### Table of formation energy, minimum optical phonon frequency and Young's modulus for crystals that contain tellurium

The table below lists the formation energy, minimum optical phonon frequency and Young's modulus of 14 crystals that contain tellurium, as calculated with PET-MAD-S 1.6+D3(BJ) in UPET.

```
crystal,formation energy (eV/atom),min. optical phonon at Γ (cm⁻¹),Young's modulus (GPa)
W4TeS7 (Cm),-0.89,118,85.19
Sn4Te3SeS4 (P3m1),-0.35,64,38.19
Zn3Te2S (I-4m2),-0.68,56,72.68
Zn2TeSe (P3m1),-0.68,50,67.68
Mo5Te2Se8 (Cm),-0.66,46,70.89
Zn6Te5S (Cm),-0.61,46,66.07
ScBi2SbTe6 (Cm),-0.54,36,45.85
BiSbTe2Se (Cm),-0.25,34,42.26
Mo4TeSe4S3 (Cm),-0.80,21,71.65
MoTeSe (P-6m2),-0.51,21,69.68
WMoTeSe3 (Pmc2_1),-0.55,21,78.13
Ga4Te2SeS (P3m1),-0.55,21,47.31
W2TeSe3 (Imm2),-0.48,17,68.70
Ga8Te2Se5S (P3m1),-0.62,13,48.23
```

An inverse relation between formation energy and Young's modulus is observed: a higher formation energy mostly goes with a lower Young's modulus. A counterexample is WMoTeSe3, whose formation energy (−0.55 eV/atom) is higher than that of Zn2TeSe (−0.68 eV/atom) but whose Young's modulus (78.13 GPa) is higher than the value for Zn2TeSe (67.68 GPa).

Similarly, the results for MoTeSe and Ga8Te2Se5S do not fit the tendency. With −0.51 eV/atom and −0.62 eV/atom, respectively, the formation energy is higher for MoTeSe, but the Young's modulus of MoTeSe, 69.68 GPa, is higher than that of Ga8Te2Se5S, 48.23 GPa. The formation energies range from −0.89 eV/atom for W4TeS7 to −0.25 eV/atom for BiSbTe2Se. A comparison of ScBi2SbTe6 and WMoTeSe3 shows that a similar formation energy (−0.54 eV/atom, −0.55 eV/atom) does not imply a similar Young's modulus (45.85 GPa, 78.13 GPa).